## Crystals of three elements: transverse speed of sound and mean nearest-neighbour distance

This page collects calculated transverse speed of sound and mean nearest-neighbour distance for 13 crystals of three elements. The calculations used SevenNet-0 as implemented in SevenNet.

| crystal | structure | transverse speed of sound (km/s) | mean nearest-neighbour distance (Å) |
|---|---|---|---|
| Mg3TeS2 | P3m1 | 2.45 | 2.5222 |
| Sc5InO9 | Cm | 3.48 | 2.0924 |
| Sn2SeS | R-3m | 1.87 | 2.9561 |
| TlBiTe2 | R-3m | 1.27 | 3.2530 |
| Hf3V2N5 | R-3m | 2.50 | 2.1746 |
| Li2SnTe3 | Cm | 1.16 | 2.6915 |
| Mo2SiC | Pmn2_1 | 2.51 | 2.2208 |
| LaGdY10 | Cm | 1.01 | 3.5780 |
| Nb3VC4 | Pm-3m | 4.15 | 2.2214 |
| V6SnSb | Pm-3 | 2.49 | 2.4891 |
| In2AsP | P-4m2 | 2.10 | 2.6043 |
| Sc3AlO6 | R3 | 4.68 | 1.9927 |
| MnNi2Pt | Pmm2 | 1.74 | 2.5234 |

The largest mean nearest-neighbour distance in the table belongs to LaGdY10 (3.5780 Å), the smallest to Sc3AlO6 (1.9927 Å). Sorting by mean nearest-neighbour distance roughly reverses the order by transverse speed of sound: a larger mean nearest-neighbour distance mostly goes with a lower transverse speed of sound. An exception appears with Nb3VC4, whose mean nearest-neighbour distance of 2.2214 Å exceeds that of Hf3V2N5 (2.1746 Å). Its transverse speed of sound, 4.15 km/s, is nevertheless higher than that of Hf3V2N5, 2.50 km/s. Close in mean nearest-neighbour distance (2.2208 Å against 2.2214 Å), Mo2SiC and Nb3VC4 still differ clearly in transverse speed of sound (2.51 km/s against 4.15 km/s).